The table below gives the energy above the bulk, mean nearest-neighbour distance and band gap of 6 sheets that contain oxygen, all calculated with r2SCAN+D3(BJ) in the unnamed plane-wave code.

| crystal | form | energy above the bulk (J/m²) | mean nearest-neighbour distance (Å) | band gap (eV) |
|---|---|---|---|---|
| HfW2O8 | 3 layers | 0.562 | 1.79 | 4.3 |
| MgMn2O8 | 2 layers | 0.333 | 1.63 | 2.0 |
| Cu2Bi2SeSO2 | 2 layers | 2.594 | 2.32 | 0.0 |
| Al2Si4O11 | single layer | 0.254 | 1.63 | 5.2 |
| CdSn5O6 | 2 layers | 0.659 | 2.16 | 0.4 |
| WMoO4 | 5 layers | 0.462 | 2.02 | 0.9 |

The band gap is largest for Al2Si4O11, at 5.2 eV, and smallest for Cu2Bi2SeSO2, at 0.0 eV. In most cases a larger band gap goes with a smaller mean nearest-neighbour distance, although there are exceptions. Take HfW2O8 and MgMn2O8, which do not fit: the band gap of HfW2O8 is larger (4.3 eV, against 2.0 eV for MgMn2O8), whilst its mean nearest-neighbour distance is larger (1.79 Å, against 1.63 Å).